The table below lists the defect formation energy and maximum shift of a host atom of 8 point defects in crystals that contain sulfur. All values were calculated with MACE-MPA-0 in MACE.

```
crystal,crystal structure,defect,defect formation energy (eV),max. shift of a host atom (Å)
Ga2Ag2Te3S,C2,"Ga vacancy, cell of 31 atoms",2.105,0.415
Zn2BeCd3S6,P3m1,"S vacancy (site 5 of 6), cell of 35 atoms",2.272,0.494
Be3CdSe3S,R3m,"Cd vacancy, cell of 31 atoms",1.306,0.224
ZnCu2SnSe2S2,Fmm2,"S vacancy, cell of 31 atoms",1.787,0.706
Hf2S,P6_3/mmc,"N interstitial, cell of 25 atoms",-3.215,0.089
Cd3SeS2,Imm2,"S-on-Se antisite, cell of 30 atoms",-0.009,0.090
CaLa2S4,I-42d,"S vacancy, cell of 27 atoms",3.783,0.305
Zn3SeS2,R3m,"S-on-Se antisite, cell of 24 atoms",-0.242,0.094
```

The table shows a tendency for the maximum shift of a host atom to grow as the defect formation energy grows. The tendency does not hold for the S vacancy in CaLa2S4 and the S vacancy in ZnCu2SnSe2S2. Of the two, the S vacancy in CaLa2S4 has the higher defect formation energy, at 3.783 eV compared with 1.787 eV. Its maximum shift of a host atom, however, is smaller: 0.305 Å compared with 0.706 Å. The maximum shift of a host atom ranges from 0.089 Å for the N interstitial in Hf2S to 0.706 Å for the S vacancy in ZnCu2SnSe2S2.

The defect energies are for neutral defects. They refer to atoms exchanged with the pure elements.